### Calculated formation energy, density of states near the Fermi level and mean nearest-neighbour distance of crystals of three elements

For 16 crystals of three elements, the formation energy, density of states near the Fermi level and mean nearest-neighbour distance were calculated with PBEsol using GPAW, and the results are given below. No calculation is needed for the mean atomic mass, which follows from the formula.

```
crystal    structure  mean atomic mass (u)  formation energy (eV/atom)  DOS within 0.2 eV of the Fermi level (states/eV per atom)  mean nearest-neighbour distance (Å)
ScHfSi      P6_3/mmc                    84                     -0.5584                                                      0.972                               2.7505
NbPtSi2         Pmmm                    86                     -0.5483                                                      0.570                               2.6544
TaRh6Mo        P-6m2                   112                     -0.4338                                                      0.719                               2.6888
Ge4SnPb3        Pmm2                   129                      0.2066                                                      0.138                               2.6920
Fe2Co3Ni3       P4mm                    58                     -0.0391                                                      0.790                               2.4625
Al3CuAg         P3m1                    50                     -0.0693                                                      0.288                               2.5062
ZnCuSi2       Pmn2_1                    46                      0.1827                                                      0.369                               2.4216
NbMoB4          Pmmm                    39                     -0.5761                                                      0.406                               1.9710
HfGaCo         P-62m                   102                     -0.5878                                                      0.692                               2.5410
AuBiTe2         P3m1                   165                      0.0644                                                      0.289                               2.7999
W3Si5Ge           Cm                    85                     -0.3621                                                      0.103                               2.6035
HfRhGe         P-62m                   118                     -0.9198                                                      0.664                               2.5992
Ta4NbC5         C2/m                    88                     -0.6724                                                      0.322                               2.2118
ScZnAu6       P4/mmm                   162                     -0.3343                                                      0.445                               2.8823
LaCo2C2       I4/mmm                    56                     -0.2409                                                      0.488                               2.1307
NiAu3Sn4       P-3m1                   141                     -0.2510                                                      0.350                               2.6888
```

- Where the mean nearest-neighbour distance is larger, the mean atomic mass is mostly higher too.
- The tendency does not hold for ScHfSi and HfRhGe. Although the mean nearest-neighbour distance of ScHfSi, 2.7505 Å, is larger than that of HfRhGe, 2.5992 Å, its mean atomic mass of 84 u is lower than the 118 u of HfRhGe.
- The largest mean nearest-neighbour distance in the table belongs to ScZnAu6, at 2.8823 Å, and the smallest to NbMoB4, at 1.9710 Å.
- NbPtSi2 and NiAu3Sn4 show that a similar mean nearest-neighbour distance need not mean a similar mean atomic mass. The mean nearest-neighbour distances are 2.6544 Å and 2.6888 Å, the mean atomic masses 86 u and 141 u.